**Table of density and volume per atom for crystals that contain magnesium**

The table below covers 18 crystals that contain magnesium. Its columns give the density and volume per atom. None of these values was measured. They come from SevenNet-l3i5 calculations in SevenNet. No calculation is behind the mean atomic mass. You can read it off the formula.

| crystal | structure | density (g/cm³) | volume per atom (Å³) | mean atomic mass (u) |
|---|---|---|---|---|
| MgCdTe2 | I-42d | 4.594 | 35.4 | 98.0 |
| MgZnTeSe | Pmm2 | 4.307 | 28.6 | 74.1 |
| Mg2TeSe | P4/mmm | 4.454 | 23.8 | 63.8 |
| Mg2Cd2TeS3 | Pmmm | 4.754 | 21.7 | 62.2 |
| Mg2Zn5SeS6 | R3m | 3.569 | 21.5 | 46.2 |
| MgZn7S8 | Pm | 3.716 | 20.6 | 46.2 |
| Mg2GeSnS6 | R3 | 3.509 | 20.5 | 43.2 |
| Sr4MgZnN4 | Cmmm | 4.127 | 20.0 | 49.6 |
| Mg3ZnSe2S2 | P4/mmm | 3.920 | 19.1 | 45.0 |
| Li2MgIn | Heusler | 3.362 | 18.9 | 38.3 |
| Mg2Cu3Au | R-3m | 7.729 | 15.6 | 72.7 |
| MgCd3Cu2O6 | P3m1 | 5.742 | 14.1 | 48.7 |
| SrMgF4 | P4/mmm | 3.839 | 13.5 | 31.3 |
| MgZn2CdO4 | P3m1 | 5.118 | 13.4 | 41.4 |
| La2MgHfO6 | R-3 | 7.187 | 13.3 | 57.7 |
| Mg4SiGeO8 | P3m1 | 3.486 | 11.1 | 23.3 |
| MgZnGeO4 | Imma | 5.062 | 10.6 | 32.3 |
| LiMg14FeO16 | P4/mmm | 3.550 | 9.6 | 20.6 |

The largest volume per atom belongs to MgCdTe2 (35.4 Å³). The smallest volume per atom belongs to LiMg14FeO16 (9.6 Å³). Crystals with a higher mean atomic mass tend to have a larger volume per atom as well. The tendency does not always hold. For Mg2Cu3Au the mean atomic mass is 72.7 u, for Mg2Zn5SeS6 it is 46.2 u. The volume per atom of Mg2Cu3Au is 15.6 Å³, which is smaller than the 21.5 Å³ of Mg2Zn5SeS6. Here is a pair with almost the same mean atomic mass: MgZnTeSe at 74.1 u, Mg2Cu3Au at 72.7 u. The volume per atom tells them apart. It is 28.6 Å³ for MgZnTeSe and 15.6 Å³ for Mg2Cu3Au.